# Calculated minimum direct gaps for crystals that contain aluminium

None of the numbers in this table were measured. They are the minimum direct gaps of 9 crystals that contain aluminium, computed with revTPSS in VASP. Before these calculations, each structure was relaxed with another method, rev-vdW-DF2. The mean atomic mass was not computed in the calculations but derived from the formula.

```
crystal	structure	minimum direct gap (eV)	mean atomic mass (u)
AlB3As4	Pmm2	1.09	44.9
Al2PCl	P3m1	0.79	30.1
AlB2P3	Cmcm	0.88	23.6
AlB3P4	Pmm2	1.01	22.9
AlBN2	Pmma	2.65	16.5
AlBN2	P-6m2	1.98	16.5
AlB2N3	Cmcm	2.66	15.1
AlB3N4	Pmm2	2.58	14.4
AlB5N6	Amm2	3.01	13.8
```

Crystals with a larger minimum direct gap tend to have a lower mean atomic mass. Compare AlB3As4 and AlB2P3: the minimum direct gap is larger for AlB3As4 (1.09 eV, against 0.88 eV), while the mean atomic mass is higher (44.9 u, against 23.6 u).